**Crystals of space group P4/mmm and their volume per atom, density and density of states near the Fermi level**

This table covers 16 crystals of space group P4/mmm. For each, it gives the volume per atom, density and density of states near the Fermi level. We calculated them with PBE in VASP.

| crystal | volume per atom (Å³) | density (g/cm³) | DOS within 0.2 eV of the Fermi level (states/eV per atom) |
|---|---|---|---|
| Cs2InAuI6 | 43.2 | 5.15 | 0.119 |
| CsPb4As3 | 36.6 | 6.72 | 0.230 |
| Sr2NbRuO6 | 13.0 | 5.96 | 0.246 |
| Ba2HfNbO6 | 14.5 | 7.37 | 0.252 |
| TaFePb2O6 | 13.1 | 9.46 | 0.267 |
| Ba2VSiO6 | 11.8 | 6.33 | 0.268 |
| SrCaRu2O6 | 12.3 | 5.75 | 0.404 |
| BaGa4Cu3 | 19.4 | 6.50 | 0.450 |
| Zn2CoAu | 14.0 | 11.50 | 0.462 |
| Zn2AlNi3 | 12.1 | 7.61 | 0.485 |
| BaHfTi2O6 | 12.1 | 6.95 | 0.490 |
| TaNbV2C4 | 10.3 | 8.56 | 0.520 |
| HfWN2 | 10.9 | 14.80 | 0.541 |
| TiTaCo2 | 13.5 | 10.66 | 0.869 |
| Fe6NiPt | 12.4 | 9.87 | 0.915 |
| NbRu | 16.0 | 10.09 | 1.198 |

Crystals with a higher density of states near the Fermi level mostly have a higher density as well. SrCaRu2O6 and CsPb4As3 go against this trend. SrCaRu2O6 has the higher density of states near the Fermi level of the two, 0.404 states/eV per atom against 0.230 states/eV per atom. Yet its density is lower: 5.75 g/cm³ against 6.72 g/cm³. The density ranges from 5.15 g/cm³ for Cs2InAuI6 to 14.80 g/cm³ for HfWN2. Measured volumes are usually slightly smaller than those from PBE. Densities from PBE are thus slightly too low.